Crystals of three elements: density and volume per atom

Calculations with SevenNet-0 in SevenNet 0.13.0 were carried out for 13 crystals of three elements. The table lists the resulting density and volume per atom.

```
crystal,structure,density (g/cm³),volume per atom (Å³)
SnPb3S4,Cmmm,6.779,26.6
TiVO3,R3c,4.488,10.9
ZrTi2O6,C2,2.507,20.8
TaNbO5,I4mm,4.309,19.5
Ca3AsN,Pm-3m,3.215,21.6
Ir2SiGe,Pmm2,13.745,14.7
TiSiC2,Pmc2_1,3.587,11.6
AgPS3,C2/m,3.169,24.6
TiMo3N2,Imm2,8.143,12.4
Ga3SbAs2,I-4m2,5.187,25.7
ZrFe6Ge6,P6/mmm,7.952,13.8
FeI3O9,P6_3,4.721,15.7
AlGa2As3,P3m1,4.569,23.7
```

The largest volume per atom in the table belonged to SnPb3S4, at 26.6 Å³, and the smallest to TiVO3, at 10.9 Å³. The density did not follow the volume per atom in any evident way. The conversion used was as follows. Mean atomic mass in u was divided by volume per atom in Å³, and the result was multiplied by 1.6605 to obtain density in g/cm³.